### Crystals of four elements: calculated longitudinal speed of sound and estimated Vickers hardness

For each of 12 crystals of four elements, the longitudinal speed of sound and estimated Vickers hardness were calculated using MACE-MPA-0 as implemented in MACE 0.3.16, and the results are collected in the following table.

```
crystal      structure  longitudinal speed of sound (km/s)  estimated Vickers hardness (GPa)
Al2B4PN5          C222                              10.761                             17.86
AlB4AsP4          Imm2                               7.710                              9.39
B8Sb4AsP3        I-4m2                               6.237                              7.38
AlGa3SbP3         P3m1                               5.309                              5.18
GaB5Sb3As3          Cm                               5.276                              6.20
Al3In3As4P2       C222                               5.002                              4.37
Ga2In3AsN4         R3m                               4.955                              6.23
AlIn3SbAs3         R3m                               4.014                              3.30
AlGaInSb3        P-4m2                               3.914                              3.37
AlIn3Sb2As2       Cmm2                               3.836                              3.04
GaIn5Sb2As4         Pm                               3.694                              2.95
AlGaIn4Sb6          Pm                               3.639                              2.93
```

The estimated Vickers hardness ranges from 2.93 GPa for AlGaIn4Sb6 to 17.86 GPa for Al2B4PN5. As a rule, though not in every case, the estimated Vickers hardness is higher for crystals whose longitudinal speed of sound is higher. The trend does not hold for AlGa3SbP3 and Ga2In3AsN4. The longitudinal speed of sound is higher for AlGa3SbP3 (5.309 km/s) than for Ga2In3AsN4 (4.955 km/s), but the estimated Vickers hardness of AlGa3SbP3, 5.18 GPa, is lower than the 6.23 GPa of Ga2In3AsN4.